We start from 6 crystals of space group Pm-3m. For each of them the table gives the longitudinal speed of sound, net spin moment per atom, volume per atom and elastic constant C44, calculated at the PBEsol level with the unnamed code.

| crystal | longitudinal speed of sound (km/s) | net moment per atom (μB) | volume per atom (Å³) | C44 (GPa) |
|---|---|---|---|---|
| Mn4N | 7.7 | 0.3 | 10.01 | 142.07 |
| Co4N | 6.9 | 1.2 | 9.89 | 90.84 |
| InFe3C | 6.5 | 0.6 | 11.05 | 90.84 |
| Hf3VN4 | 6.4 | 0.2 | 10.90 | 130.34 |
| Ni4N | 6.3 | 0.3 | 9.91 | 46.82 |
| Sr3NiO4 | 5.7 | 0.2 | 15.13 | 48.23 |

No crystal in the table exceeds Mn4N in elastic constant C44 (142.07 GPa), and none falls below Ni4N (46.82 GPa). Crystals with a higher longitudinal speed of sound mostly have a higher elastic constant C44 as well, although this is a tendency rather than a strict rule. Co4N and Hf3VN4 go against this. The longitudinal speed of sound is higher for Co4N (6.9 km/s) than for Hf3VN4 (6.4 km/s), whereas the elastic constant C44 of Co4N, 90.84 GPa, is lower than that of Hf3VN4, 130.34 GPa.